## On the maximum shift of a host atom, defect formation energy and outward shift of the neighbours of point defects in crystals that contain selenium

We calculated the maximum shift of a host atom, defect formation energy and outward shift of the neighbours of 10 point defects in crystals that contain selenium with PET-OMat-S in UPET. The table reports the results.

```
crystal,crystal structure,defect,max. shift of a host atom (Å),defect formation energy (eV),mean outward shift of neighbours (Å)
Pb2SeS,R-3m,"S vacancy, +1.5% biaxial strain in the (0001) plane, cell of 27 atoms",0.13,2.1,-0.028
LiGaSe2,R3m,"Ga-on-Li antisite, cell of 28 atoms",0.13,1.5,-0.037
In4AgSbSe8,R3m,"Se vacancy (next to 1 Ag and 3 In), cell of 27 atoms",0.72,1.7,0.415
ZnCdSe2,P3m1,"Se vacancy (next to 4 Cd), cell of 31 atoms",0.73,2.5,-0.312
ZrSeS,–,"Se vacancy, sheet, cell of 35 atoms",0.42,2.2,0.421
Zn6SeS5,P3m1,"Zn vacancy (site 1 of 6), cell of 35 atoms",0.10,3.7,-0.013
Mg2Zn3SeS4,R3m,"S-on-Se antisite, cell of 40 atoms",0.11,-0.5,-0.086
TiSeS,–,"Se-on-S antisite, sheet, cell of 36 atoms",0.03,0.3,0.026
Zn2SeS,R3m,"Zn vacancy (next to 3 S and 1 Se), cell of 27 atoms",0.13,3.6,-0.021
HfSeS,–,"Hf vacancy (next to 4 S and 2 Se), sheet, cell of 26 atoms",1.58,6.8,0.351
```

The outward shift of the neighbours is largest for the Se vacancy in ZrSeS (0.421 Å). It is smallest for the Se vacancy in ZnCdSe2 (-0.312 Å). Within this set, knowing the outward shift of the neighbours of a crystal says little about its defect formation energy.